### Calculated lattice parameter a and minimum optical phonon frequency of crystals of space group P-6m2 that contain sulfur

For 8 crystals of space group P-6m2 that contain sulfur, the lattice parameter a and minimum optical phonon frequency were calculated with PBE+D3(BJ), using VASP. The results are given in the table below.

| crystal | a (Å) | min. optical phonon at Γ (cm⁻¹) |
|---|---|---|
| CrMoS4 | 3.0856 | 38.5 |
| MoSnS4 | 3.3670 | 36.9 |
| TiMoS4 | 3.2169 | 34.0 |
| WMoS2O2 | 2.9729 | 26.1 |
| NbSbS4 | 3.4089 | 24.7 |
| HfMoS4 | 3.3241 | 24.4 |
| Ga2TeS | 3.8506 | 23.1 |
| TaSnS4 | 3.4319 | -25.8 |

The largest lattice parameter a in the table belongs to Ga2TeS (3.8506 Å), and the smallest belongs to WMoS2O2 (2.9729 Å). The minimum optical phonon frequency and the lattice parameter a mostly move in opposite directions. A crystal with a higher minimum optical phonon frequency usually has a smaller lattice parameter a. Comparing MoSnS4 with WMoS2O2 shows an exception. The minimum optical phonon frequency of MoSnS4 is higher (36.9 cm⁻¹ against 26.1 cm⁻¹), while its lattice parameter a is larger (3.3670 Å against 2.9729 Å). The mean lattice parameter a is 3.1933 Å for the 5 crystals that contain molybdenum, and 3.5638 Å for all the others.

For reading the phonon table: a negative frequency is an imaginary one, and its presence means that this form of the structure is not stable.